A table of elastic constant C11 and transverse speed of sound for crystals of space group Pm-3m

Here we look at 18 crystals of space group Pm-3m. For each one, the table gives the elastic constant C11 and transverse speed of sound as calculated with MACE-MPA-0 using MACE 0.3.16.

```
crystal	C11 (GPa)	transverse speed of sound (km/s)
BaB6	368.9	5.3
Mg3ZnO4	257.6	4.8
Ti3AlC	280.7	4.5
HfTi3N4	531.4	4.4
ZrHf3C4	555.7	4.3
AlFe3C	400.7	4.3
Hf3NbC4	603.2	4.2
Cr4CN3	448.2	3.9
Hf3TiN4	512.1	3.4
Ti3AuC	296.7	3.0
ZnNi3C	324.8	3.0
Sr4SeS3	100.9	2.9
Eu3CoO4	204.5	2.8
Sc3TlB	135.3	2.7
BaEu3O4	147.7	2.6
CaNi3C	240.0	2.6
La3AlN	113.5	2.4
Sb	125.9	1.9
```

One trend stands out: when the transverse speed of sound is higher, the elastic constant C11 is in most cases higher too. Not every pair follows it. Compare Mg3ZnO4 and Hf3TiN4: the transverse speed of sound of Mg3ZnO4 is 4.8 km/s, that of Hf3TiN4 is 3.4 km/s, but for the elastic constant C11 we find 257.6 GPa for Mg3ZnO4 and 512.1 GPa for Hf3TiN4, so the elastic constant C11 of Mg3ZnO4 is lower.